The table lists the maximum atomic spin moment and maximum gap near the Fermi level of 9 point defects in crystals that contain lanthanum, calculated with r2SCAN in VASP 6.6.1. Prior to these calculations, all structures were relaxed using PBEsol.

```
crystal     crystal structure                                                                 defect  max. spin moment of an atom (μB)  max. gap near the Fermi level (eV)
LaYHf2O7                 Imma                                    Hf-on-La antisite, cell of 44 atoms                             0.210                                3.08
LaCO                     C2/m                                             As-doped, cell of 24 atoms                             0.245                                1.33
La2Ti2O7                Fd-3m                                             Nb-doped, cell of 44 atoms                             0.266                                3.32
La2SeO2                  C2/m  La vacancy, +1% biaxial strain in the (10-10) plane, cell of 29 atoms                             0.273                                3.00
LaLuO3                  P-3m1                                           Lu vacancy, cell of 29 atoms                             0.291                                4.57
LaLuSc2Se6               P3m1                             Sc vacancy (site 2 of 2), cell of 29 atoms                             0.308                                0.97
LaYO3                   P-3m1                                                                5.56% N                             0.496                                3.09
LaTaO4                   C2/c                                           La vacancy, cell of 23 atoms                             0.507                                2.85
LaScO3                   Pnma                                                                 25% Ti                             0.754                                3.37
```

In terms of maximum gap near the Fermi level, the Lu vacancy in LaLuO3 (4.57 eV) and the Sc vacancy in LaLuSc2Se6 (0.97 eV) mark the two ends of the range. For these crystals, maximum atomic spin moment and maximum gap near the Fermi level vary largely independently of one another.